**Minimum direct gap, electron affinity and ionisation energy computed for a set of films with (110) faces**

Below are the calculated minimum direct gap, electron affinity and ionisation energy of 10 films with (110) faces. The calculations used LAK as implemented in VASP. Structural relaxation was carried out in advance with LDA, and the values were calculated for those structures.

```
crystal	crystal structure	film	minimum direct gap (eV)	electron affinity (eV)	ionisation energy (eV)
Sn2Pb5Se7(110)	–	15 Å, Sn at the surface	0.48	4.3	4.831
PbSe(110)	–	15 Å, Pb at the surface	0.54	4.0	4.516
BeSe(110)	zinc blende	5.4 Å	3.04	3.8	6.385
KNa2TlH4(110)	–	10 Å, Tl at the surface	2.15	1.5	3.554
KNa2AgH4(110)	–	10 Å, Ag at the surface	2.94	2.7	4.418
IrSbS(110)	Pmn2_1	12.1 Å	0.54	4.5	4.974
KNaH2(110)	–	10 Å, K at the surface	3.58	0.6	4.088
LuYN2(110)	P4/mmm	4.7 Å	0.98	2.0	3.014
RbKNa2H4(110)	–	10 Å, Rb at the surface	3.13	0.5	3.354
Zn2Ge2BiAs3(110)	–	8 Å, Bi at the surface	0.80	4.2	4.447
```

The minimum direct gap ranges from 0.48 eV for Sn2Pb5Se7(110) to 3.58 eV for KNaH2(110). On the whole, minimum direct gap and electron affinity move in opposite directions here: where the minimum direct gap is larger, the electron affinity is mostly smaller. The tendency does not hold for BeSe(110) and KNa2TlH4(110). Although the minimum direct gap of BeSe(110) is larger (3.04 eV compared with 2.15 eV), its electron affinity of 3.8 eV is larger than the 1.5 eV of KNa2TlH4(110). Among the 4 crystals that contain sodium, the minimum direct gap averages 2.95 eV. For the remaining crystals, the average is 1.06 eV.